## Point defects in crystals that contain oxygen: maximum atomic spin moment and maximum gap near the Fermi level

Listed here are 8 point defects in crystals that contain oxygen with their maximum atomic spin moment and maximum gap near the Fermi level, as calculated with PW91 in VASP. The structures used here had been relaxed beforehand with PBEsol, not with the method of the calculations themselves.

| crystal | crystal structure | defect | max. spin moment of an atom (μB) | max. gap near the Fermi level (eV) |
|---|---|---|---|---|
| Li2PNO2 | Cmc2_1 | Ge-doped, cell of 36 atoms | 0.2 | 5.321 |
| YNbO4 | P2_1 | Sr-doped, cell of 24 atoms | 0.2 | 2.463 |
| Hf2SiGeO8 | I-4 | Hf vacancy (site 2 of 2), cell of 23 atoms | 0.6 | 3.834 |
| ZrHfTi2O8 | Pm | Sb-doped, cell of 24 atoms | 0.2 | 1.990 |
| BaZrP2O8 | P-3m1 | Si-doped, cell of 36 atoms | 0.3 | 4.027 |
| Sr3ZrTi2O9 | P-3m1 | Bi-doped, cell of 45 atoms | 0.2 | 1.271 |
| SrLaAlO4 | I4mm | N-doped, cell of 35 atoms | 0.5 | 2.357 |
| BaScIO2 | Cmcm | Te-doped, cell of 30 atoms | 0.4 | 2.252 |

I compared the 3 crystals that contain zirconium with the remainder. Their mean maximum atomic spin moment is 0.2 μB, that of the others 0.4 μB. Between maximum atomic spin moment and maximum gap near the Fermi level there is no evident link in these data.